## Log entry: maximum shift of a host atom and defect formation energy of nitrogen vacancies

Here are maximum shift of a host atom and defect formation energy for 16 nitrogen vacancies. All values come from PBEsol calculations run in VASP 6.6.1.

| crystal | crystal structure | defect | max. shift of a host atom (Å) | defect formation energy (eV) |
|---|---|---|---|---|
| TaNb7N8 | Fmm2 | N vacancy (site 3 of 3), cell of 31 atoms | 0.018 | 4.9 |
| GaIn2N3 | P3m1 | N vacancy (site 5 of 6), cell of 35 atoms | 0.135 | 1.4 |
| Zn4Si3GeN8 | P1 | N vacancy (site 2 of 8), cell of 31 atoms | 0.168 | 4.1 |
| Ta6CN2 | P312 | N vacancy (site 2 of 2), cell of 26 atoms | 0.033 | 3.9 |
| Zr3Si3N8 | R3 | N vacancy (next to 3 Si), cell of 27 atoms | 0.177 | 4.6 |
| Hf2N2O | I4/mmm | N vacancy, cell of 24 atoms | 0.068 | 4.4 |
| ScAl2InN4 | P2/m | N vacancy (next to 3 Al, 2 In and 1 Sc), cell of 31 atoms | 0.191 | 3.0 |
| ScAlN2 | P4/mmm | N vacancy (next to 2 Al and 4 Sc), cell of 31 atoms | 0.112 | 3.7 |
| ZrTi3N4 | Pm-3m | N vacancy (next to 6 Ti), cell of 31 atoms | 0.147 | 2.6 |
| Ni3N | P6_322 | N vacancy, cell of 23 atoms | 0.057 | 0.7 |
| ScAl6GaN8 | C2/m | N vacancy (next to 4 Al, 1 Ga and 1 Sc), cell of 47 atoms | 0.222 | 4.8 |
| InAlN2 | R3m | N vacancy (next to 1 Al and 3 In), cell of 27 atoms | 0.222 | 1.8 |
| Hf2TiCN2 | P3m1 | N vacancy (next to 6 Hf), cell of 23 atoms | 0.032 | 3.7 |
| Si3Ge3N8 | P3 | N vacancy (site 6 of 8), cell of 27 atoms | 0.076 | 5.9 |
| Si2N2O | Cmc2_1 | N vacancy, cell of 29 atoms | 0.299 | 5.6 |
| ZrNCl | – | N vacancy, sheet, cell of 23 atoms | 0.111 | 3.3 |

The defect formation energy of the N vacancy in Si3Ge3N8 is highest in the table at 5.9 eV, while that of the N vacancy in Ni3N is lowest at 0.7 eV. In this table, maximum shift of a host atom and defect formation energy don't show any clear relation. On average, the defect formation energy is 2.1 eV for the 3 crystals that contain indium and 4.0 eV for the others.